The following effective electron mass and band gap of 9 crystals that contain caesium come from calculations I ran in VASP with mBJ. The geometries come from a prior relaxation with PBE. The mean atomic mass column comes from the formula alone, not from the calculations.

| crystal | mean atomic mass (u) | electron mass (mₑ) | band gap (eV) |
|---|---|---|---|
| CsAu3S2 (P-3m1) | 131 | 0.498 | 3.016 |
| CsInTeSe (Fmmm) | 114 | 0.509 | 2.131 |
| CsGaTeSe (Fmmm) | 102 | 0.570 | 2.000 |
| CsLi3S2 (P-3m1) | 36 | 0.574 | 4.395 |
| CsAuF2 (R-3m) | 92 | 0.617 | 1.748 |
| CsTlPb2F6 (R3) | 87 | 0.883 | 4.902 |
| CsSrCl3 (Cmcm) | 65 | 0.937 | 7.160 |
| CsSbH2O4 (P2_1) | 40 | 1.028 | 4.873 |
| Cs2GaBSe6 (P2_1) | 82 | 1.698 | 2.482 |

On the whole, the mean atomic mass falls as the effective electron mass rises, though not for every pair. Cs2GaBSe6 goes against this. Its effective electron mass is larger than that of CsLi3S2 (1.698 mₑ against 0.574 mₑ), yet its mean atomic mass is higher (82 u against 36 u).